We calculated the band gap and density of 14 crystals that contain cadmium with PBE+D4 in VASP 6.6.1, and the results are listed below.

| crystal | band gap (eV) | density (g/cm³) |
|---|---|---|
| Mg3Cd3Sb4 (P-42m) | 0.000 | 5.05 |
| CdO (zinc blende) | 0.000 | 6.39 |
| CdO (P4_2/mnm) | 0.000 | 6.13 |
| ZnCd5O6 (P-3m1) | 0.000 | 7.85 |
| Cd2TeSe (P-4m2) | 0.489 | 5.68 |
| CdSe (zinc blende) | 0.566 | 5.53 |
| CdSe (wurtzite) | 0.619 | 5.54 |
| Zn3CdTe4 (P3m1) | 0.918 | 5.71 |
| CdS (zinc blende) | 1.119 | 4.77 |
| Zn2Cd2SeS3 (P3m1) | 1.164 | 4.77 |
| CdS (wurtzite) | 1.191 | 4.77 |
| MgCdS2 (R3m) | 1.954 | 3.52 |
| MgCdS2 (P3m1) | 2.015 | 3.51 |
| CsCdF3 (cubic perovskite) | 3.280 | 5.39 |

- The series CdO (zinc blende) 0.000 eV, CdS (zinc blende) 1.119 eV, CdSe (zinc blende) 0.566 eV changes only one element, each time to the next one down the group, but the band gap goes up at some steps and down at others.
- A higher density mostly goes with a smaller band gap in this table, although the trend is not strict.
- Zn3CdTe4 goes against this: its density is higher than that of Mg3Cd3Sb4 (5.71 g/cm³ against 5.05 g/cm³), yet its band gap is larger (0.918 eV against 0.000 eV).
- The mean band gap is 0.000 eV among the 3 crystals that contain oxygen, compared with 1.210 eV among the rest.